## Point defects in crystals that contain carbon: change in volume per atom and distance to the site's neighbours

Here we compare 17 point defects in crystals that contain carbon by their change in volume per atom and distance to the site's neighbours. All values come from calculations with PET-OMat-S in UPET 0.3.1.

```
crystal     crystal structure                                                               defect  change in volume (%)  mean distance to neighbours (Å)
Si5GeC4                    Cm                                            B-doped, cell of 30 atoms                 -2.66                            1.737
SiPbC2                   P3m1                                                             8.33% Ga                 -1.94                            2.034
SiC                     I-4m2                       6.25% B, +1% biaxial strain in the (001) plane                 -1.11                            1.765
SnC                     I-4m2  Ga-doped, −1.5% biaxial strain in the (001) plane, cell of 32 atoms                 -0.62                            2.077
TiTa7Al2C6               P3m1                                                              16.7% N                 -0.54                            2.212
Nb2W2CN3                   Pm                                           Ti-doped, cell of 24 atoms                 -0.44                            2.226
VAlC2                    P3m1                     12.5% Zn, +2% biaxial strain in the (0001) plane                 -0.15                            2.158
Cr2AlC               P6_3/mmc                                                             6.25% Ni                 -0.08                            2.015
Cr2GaC               P6_3/mmc                                                              12.5% N                  0.09                            1.951
TaNbC2                  P-6m2                                                             11.1% Hf                  0.65                            2.345
ZrHfC2                   R-3m                                                              12.5% F                  0.72                            2.444
ZrHf2C3                  P2/m                                                              8.33% B                  0.87                            2.375
YNiC2                    Amm2                                           Pt-doped, cell of 32 atoms                  1.74                            2.075
MgCN2                    R-3m                                           Sb-doped, cell of 64 atoms                  2.04                            2.385
Nb2AlC               P6_3/mmc                                                               25% Cd                  2.19                            3.122
Ti3NbAl2C2               P3m1                                                             12.5% Ge                  3.87                            2.364
Si2GeC                    R3m                                                               25% Sb                 16.26                            2.256
```

When we move to crystals whose distance to the site's neighbours is larger, the change in volume per atom mostly becomes larger too. The tendency does not hold for ZrHfC2 with 12.5% F and Si2GeC with 25% Sb. Although ZrHfC2 with 12.5% F has a larger distance to the site's neighbours (2.444 Å against 2.256 Å), its change in volume per atom is smaller than that of Si2GeC with 25% Sb (0.72 % against 16.26 %). Of all entries, Si2GeC with 25% Sb has the largest change in volume per atom, at 16.26 %, and B-doped Si5GeC4 the smallest change in volume per atom, at -2.66 %.